This table covers volume per atom and density for 10 crystals of space group I-4m2. The numbers come from calculations. They were run in VASP 6.6.1 with PBEsol. The mean atomic mass is not a calculated result. It follows from the formula.

| crystal | volume per atom (Å³) | density (g/cm³) | mean atomic mass (u) |
|---|---|---|---|
| FePdB2 | 8.93 | 8.54 | 46 |
| CrMoB2 | 9.21 | 7.64 | 42 |
| Lu2ScInN4 | 12.56 | 9.35 | 71 |
| HfCoPdSi2 | 14.15 | 9.39 | 80 |
| HfTiNiSi2 | 14.99 | 7.56 | 68 |
| Al2InSb5N8 | 15.47 | 5.97 | 56 |
| In2CuPS2 | 22.30 | 4.82 | 65 |
| MgHg4S5 | 24.87 | 6.59 | 99 |
| In3As2P | 27.28 | 5.33 | 88 |
| Ga4InSb5 | 29.76 | 5.59 | 100 |

The top value of the volume per atom belongs to Ga4InSb5: 29.76 Å³. The bottom value belongs to FePdB2: 8.93 Å³. Compare the volume per atom with the density. Crystals with a larger volume per atom mostly have a lower density. This is a tendency, not a rule. Not every pair fits. HfCoPdSi2 has the larger volume per atom, 14.15 Å³ compared with 8.93 Å³ for FePdB2. Its density, 9.39 g/cm³, is higher than the 8.54 g/cm³ of FePdB2. Density depends on two things: mean atomic mass and volume per atom. HfCoPdSi2 loses on volume, since its volume per atom is larger. It wins on mass, at 80 u against 46 u for FePdB2. The mass wins, so HfCoPdSi2 is denser. Consider the crystals that contain indium. There are 5 of them. On average their volume per atom is 21.47 Å³, against 14.43 Å³ for the others.